# Results for crystals of three elements: band gap, formation energy, maximum zone-centre phonon frequency without LO shift and volume per atom

Here you will find 13 crystals of three elements together with their band gap, formation energy, maximum zone-centre phonon frequency without LO shift and volume per atom. Every value comes from a PBE calculation run in VASP 6.6.1.

| crystal | band gap (eV) | formation energy (eV/atom) | max. phonon at Γ, no LO shift (cm⁻¹) | volume per atom (Å³) |
|---|---|---|---|---|
| Ga3InSb4 (Pm) | 0.00 | -0.1293 | 206.4 | 31.588 |
| AlIn3Bi4 (P-43m) | 0.00 | 0.0272 | 241.3 | 38.338 |
| PtOsO4 (Cmmm) | 0.00 | -0.7175 | 709.8 | 11.212 |
| TaNbMo2 (P2/m) | 0.00 | -0.0909 | 234.1 | 16.852 |
| HfWC (P3m1) | 0.00 | -0.4508 | 637.2 | 14.147 |
| VCrO4 (I4_1md) | 0.00 | -2.1678 | 696.7 | 9.923 |
| Sn3Te2Se (P-3m1) | 0.00 | -0.3315 | 136.3 | 31.120 |
| GeSnS2 (Cm) | 0.28 | -0.2988 | 236.6 | 23.308 |
| Mg3SnO4 (Cmmm) | 0.56 | -2.0599 | 536.1 | 11.600 |
| CsHgF3 (cubic perovskite) | 0.64 | -1.9873 | 319.9 | 20.406 |
| Mg2CdSe3 (P-3m1) | 0.86 | -0.9711 | 301.2 | 21.858 |
| MgSb2O6 (P4_2/mnm) | 1.03 | -1.7693 | 745.9 | 11.646 |
| TiSiO4 (P6_3mc) | 3.99 | -2.9255 | 1107.9 | 20.938 |

The maximum zone-centre phonon frequency without LO shift mostly runs against the formation energy: when the formation energy is higher, the maximum zone-centre phonon frequency without LO shift is usually lower. The trend does not hold for AlIn3Bi4 and Sn3Te2Se. AlIn3Bi4 has a higher formation energy than Sn3Te2Se (0.0272 eV/atom and -0.3315 eV/atom). Its maximum zone-centre phonon frequency without LO shift of 241.3 cm⁻¹ is still higher than the 136.3 cm⁻¹ of Sn3Te2Se.

A further case is PtOsO4 compared with Mg3SnO4. Here PtOsO4 has the higher formation energy, -0.7175 eV/atom against -2.0599 eV/atom, and still its maximum zone-centre phonon frequency without LO shift (709.8 cm⁻¹) is higher than that of Mg3SnO4 (536.1 cm⁻¹). Of all entries, Sn3Te2Se has the lowest maximum zone-centre phonon frequency without LO shift and TiSiO4 the highest, at 136.3 cm⁻¹ and 1107.9 cm⁻¹ respectively. If you split the table, the 5 crystals that contain oxygen come to a mean maximum zone-centre phonon frequency without LO shift of 759.3 cm⁻¹, compared with 289.1 cm⁻¹ for the rest.